# Maximum shift of a host atom and defect formation energy of point defects in crystals that contain thallium: calculated values

For 10 point defects in crystals that contain thallium, the maximum shift of a host atom and defect formation energy were calculated with MACE-MPA-0, using MACE. The results are collected in the following table.

<table>
<tr><th>crystal</th><th>crystal structure</th><th>defect</th><th>max. shift of a host atom (Å)</th><th>defect formation energy (eV)</th></tr>
<tr><td>KTlI2</td><td>P4/mmm</td><td>Cu interstitial, cell of 33 atoms</td><td>0.45</td><td>0.898</td></tr>
<tr><td>LaTlSe2</td><td>R-3m</td><td>La vacancy, cell of 27 atoms</td><td>0.36</td><td>6.913</td></tr>
<tr><td>Ti5TlSe8</td><td>C2/m</td><td>Tl interstitial, cell of 29 atoms</td><td>1.41</td><td>1.694</td></tr>
<tr><td>Tl2Pt10AsP</td><td>Pmmm</td><td>P-on-Pt antisite (site 4 of 5), cell of 28 atoms</td><td>0.25</td><td>1.073</td></tr>
<tr><td>Ba2LaTlCu2O7</td><td>Pmm2</td><td>O vacancy (site 1 of 4), cell of 25 atoms</td><td>0.17</td><td>2.719</td></tr>
<tr><td>Y3TlP4</td><td>Pm-3m</td><td>Y vacancy, cell of 31 atoms</td><td>3.17</td><td>5.499</td></tr>
<tr><td>Tl3AsSe3</td><td>R3m</td><td>As-on-Se antisite, cell of 28 atoms</td><td>0.11</td><td>1.229</td></tr>
<tr><td>Tl3ICl2</td><td>P-6m2</td><td>I vacancy, cell of 23 atoms</td><td>0.31</td><td>1.522</td></tr>
<tr><td>Tl2HgSiTe4</td><td>I-42m</td><td>Si vacancy, cell of 31 atoms</td><td>0.99</td><td>1.779</td></tr>
<tr><td>Tl</td><td>hcp</td><td>B interstitial, −1% biaxial strain in the (0001) plane, cell of 37 atoms</td><td>0.04</td><td>2.774</td></tr>
</table>

Between the defect formation energy and the maximum shift of a host atom, no clear relation could be made out for these crystals. The defect formation energy ranged from 0.898 eV for the Cu interstitial in KTlI2 to 6.913 eV for the La vacancy in LaTlSe2.

All defects were treated as neutral. Their energies were given for atoms exchanged with the pure elements.